Computed density, band gap and mean nearest-neighbour distance, crystals of three elements

Here we list 13 crystals of three elements together with their density, band gap and mean nearest-neighbour distance. The values are results of r2SCAN+rVV10 calculations that we run in VASP 6.6.1. The column for mean atomic mass comes from the formula alone.

```
crystal      structure  density (g/cm³)  mean atomic mass (u)  band gap (eV)  mean nearest-neighbour distance (Å)
Al5BN6           P-62m              2.7                 19.15            2.8                                 1.69
Mg2SO           P4/mmm              2.9                 24.17            4.0                                 2.37
K4TiO4             P-1              2.7                 29.81            3.7                                 2.19
K4PbO4             P-1              3.8                 47.51            2.1                                 2.34
ZnCuN     half-Heusler              7.3                 47.64            0.0                                 2.19
Mg3ZnSe4          Cmmm              4.7                 56.77            0.9                                 2.69
Mo2Si3Ge          Amm2              7.0                 58.13            0.0                                 2.60
NaBiS2        I4_1/amd              5.4                 74.02            1.0                                 2.81
Mg2BiBr            R3m              4.2                 84.37            0.0                                 2.77
GeSnSe2         P4/mmm              6.0                 87.32            0.0                                 2.90
GeSnTe4         Cmc2_1              6.1                116.96            0.0                                 2.77
WMo3Te8           Pmm2              8.0                124.37            0.9                                 2.72
SnSb2Te4          C2/m              6.3                124.66            0.4                                 3.06
```

- Of all crystals in the table, SnSb2Te4 has the largest mean nearest-neighbour distance (3.06 Å) and Al5BN6 the smallest (1.69 Å).
- As a rule, where the mean atomic mass is higher, the mean nearest-neighbour distance is larger too.
- The tendency does not hold for WMo3Te8 and NaBiS2. With 124.37 u against 74.02 u, WMo3Te8 has the higher mean atomic mass, yet its mean nearest-neighbour distance (2.72 Å) is smaller than that of NaBiS2 (2.81 Å).
- ZnCuN and Mg2SO likewise go against it. With 47.64 u, ZnCuN has a higher mean atomic mass than Mg2SO with 24.17 u, yet the mean nearest-neighbour distance of ZnCuN (2.19 Å) is smaller than that of Mg2SO (2.37 Å).